**Mean nearest-neighbour distance and density of states near the Fermi level of films with (110) faces that contain rhodium**

For 6 films with (110) faces that contain rhodium, the table reports the mean nearest-neighbour distance and density of states near the Fermi level. These are calculated values: the unnamed code was used with r2SCAN throughout.

| crystal | crystal structure | film | mean nearest-neighbour distance (Å) | DOS within 0.2 eV of the Fermi level (states/eV per atom) |
|---|---|---|---|---|
| Pt5Rh(110) | P4/mmm | 5.8 Å | 2.705 | 1.7 |
| VRh8(110) | I4/mmm | 11.3 Å | 2.602 | 1.3 |
| TaAl5Rh4(110) | P4/mmm | 6.2 Å | 2.551 | 0.6 |
| MnRhSb(110) | half-Heusler | 10.6 Å | 2.585 | 0.5 |
| Al2RhRu(110) | P4/mmm | 8.4 Å | 2.548 | 0.5 |
| AlRh(110) | CsCl type | 12.7 Å | 2.533 | 0.3 |

As a general tendency, the density of states near the Fermi level is higher where the mean nearest-neighbour distance is larger. MnRhSb(110) and TaAl5Rh4(110) go against this tendency. The mean nearest-neighbour distance of MnRhSb(110) (2.585 Å) is larger than that of TaAl5Rh4(110) (2.551 Å), yet its density of states near the Fermi level (0.5 states/eV per atom) is lower than the density of states near the Fermi level of TaAl5Rh4(110) (0.6 states/eV per atom).